For 13 crystals of space group Fm-3m we calculated the minimum direct gaps with WC in FLEUR, and the table collects the results. We took the structures as relaxed with PBEsol and did not relax them again. Unlike the other columns, the mean atomic mass is fixed by the formula alone.

```
crystal     minimum direct gap (eV)  mean atomic mass (u)
KSbF6                           5.5                    34
Sr2TaInO6                       4.3                    57
Cs2YAgCl6                       4.1                    68
Sr2HfSnO6                       4.0                    57
Sr2TaGaO6                       4.0                    52
Cs3BiCl6                        3.9                    82
Sr2TaAlO6                       3.7                    48
Rb2ScTlCl6                      3.2                    63
TiSnPb2O6                       2.6                    68
BaTi2PbO6                       1.9                    54
HfTiSn2O6                       1.7                    56
K2PtCl6                         1.7                    54
Na2ScAuF6                       1.3                    40
```

The minimum direct gap and the mean atomic mass seem unrelated for these crystals, at least in any way the table makes clear.